Here are 10 films that contain oxygen, each with its ionisation energy and band gap. None of these numbers is measured. They come from LDA calculations that I ran in SIESTA. The atomic positions and cells had been relaxed with PBEsol before I ran these calculations.

<table>
<tr><th>crystal</th><th>crystal structure</th><th>film</th><th>ionisation energy (eV)</th><th>band gap (eV)</th></tr>
<tr><td>LiMnPO4(100)</td><td>I-4</td><td>12.1 Å</td><td>5.72</td><td>1.3</td></tr>
<tr><td>Sr2MgWO6(100)</td><td>I4/m</td><td>8.3 Å</td><td>5.36</td><td>1.7</td></tr>
<tr><td>In2Si2O7(110)</td><td>C2/m</td><td>5.2 Å</td><td>7.52</td><td>1.9</td></tr>
<tr><td>Ga2O3(100)</td><td>C2/m</td><td>11.9 Å</td><td>7.35</td><td>2.1</td></tr>
<tr><td>ScInO3(0001)</td><td>R-3</td><td>14.4 Å</td><td>6.56</td><td>3.0</td></tr>
<tr><td>Al2O3(11-20)</td><td>R-3</td><td>4.8 Å</td><td>7.42</td><td>3.4</td></tr>
<tr><td>SiGeO4(110)</td><td>C222_1</td><td>10.0 Å</td><td>8.30</td><td>3.7</td></tr>
<tr><td>ZnWO4(001)</td><td>P2/c</td><td>4.9 Å</td><td>7.96</td><td>3.8</td></tr>
<tr><td>YNbO4(001)</td><td>P2/c</td><td>5.3 Å</td><td>7.41</td><td>4.1</td></tr>
<tr><td>YTaO4(010)</td><td>P2/c</td><td>5.4 Å</td><td>7.87</td><td>4.6</td></tr>
</table>

I see a general tendency for the band gap to be larger when the ionisation energy is higher. It is a tendency, not a law. In2Si2O7(110) and ScInO3(0001) break the pattern. With 7.52 eV, In2Si2O7(110) has the higher ionisation energy (against 6.56 eV for ScInO3(0001)), while its band gap of 1.9 eV is smaller than the 3.0 eV of ScInO3(0001). The band gaps range from 1.3 eV for LiMnPO4(100) up to 4.6 eV for YTaO4(010). For In2Si2O7(110) and Al2O3(11-20), the ionisation energies of 7.52 eV and 7.42 eV are practically the same, while the band gaps of 1.9 eV and 3.4 eV differ clearly.